Results for crystals of space group Fmm2, band gap, density and lattice parameter a

For 7 crystals of space group Fmm2, band gap, density and lattice parameter a were computed with r2SCAN, using the unnamed code, and are collected below.

| crystal | band gap (eV) | density (g/cm³) | a (Å) |
|---|---|---|---|
| Ca2Ti2S5O | 0.202 | 3.1 | 8.347 |
| Ca2Ti2S3O3 | 0.907 | 3.3 | 8.137 |
| Ca2Ti2SO5 | 2.652 | 3.4 | 7.101 |
| Ca2Zr2S3O3 | 1.773 | 3.7 | 8.756 |
| Ca2Hf2S3O3 | 2.055 | 5.5 | 8.744 |
| Ba2CaTi4PbO12 | 2.707 | 6.0 | 7.823 |
| CuAg6Pd5Sn4 | 0.000 | 10.4 | 9.350 |

Crystals with a larger band gap tend to have a smaller lattice parameter a, though not in every case. Not every pair follows the tendency. The band gap of Ca2Zr2S3O3 is larger than that of Ca2Ti2S5O (1.773 eV versus 0.202 eV), while its lattice parameter a of 8.756 Å is larger than the 8.347 Å of Ca2Ti2S5O.